Using MACE, the mean nearest-neighbour distance and density of the 8 crystals of three elements collected in this table were computed with MACE-MPA-0. No calculation is involved in the mean atomic mass, which follows from the composition given by the formula.

```
crystal      structure  mean nearest-neighbour distance (Å)  density (g/cm³)  mean atomic mass (u)
TiNbGe4           Amm2                               2.6301              7.3                 71.88
NbCo6Mo          P-6m2                               2.5011              9.5                 67.81
CaTi4Se8          R-3m                               2.5958              4.5                 66.41
NbRuSb    half-Heusler                               2.6766              8.9                105.25
Zr3GeO8           Pmm2                               1.9744              5.7                 39.52
KHgS              C2/m                               2.8582              5.2                 90.58
Fe3NiP4             Cm                               2.2502              6.6                 43.77
AlSbAs2          P-4m2                               2.5799              4.4                 74.65
```

- Moving to entries with a higher mean atomic mass, one usually finds that the mean nearest-neighbour distance is larger as well.
- This does not hold for NbCo6Mo compared with CaTi4Se8. With a higher mean atomic mass, 67.81 u versus 66.41 u, NbCo6Mo nonetheless has a smaller mean nearest-neighbour distance, 2.5011 Å versus 2.5958 Å.
- The smallest mean nearest-neighbour distance is found for Zr3GeO8 (1.9744 Å), the largest mean nearest-neighbour distance for KHgS (2.8582 Å).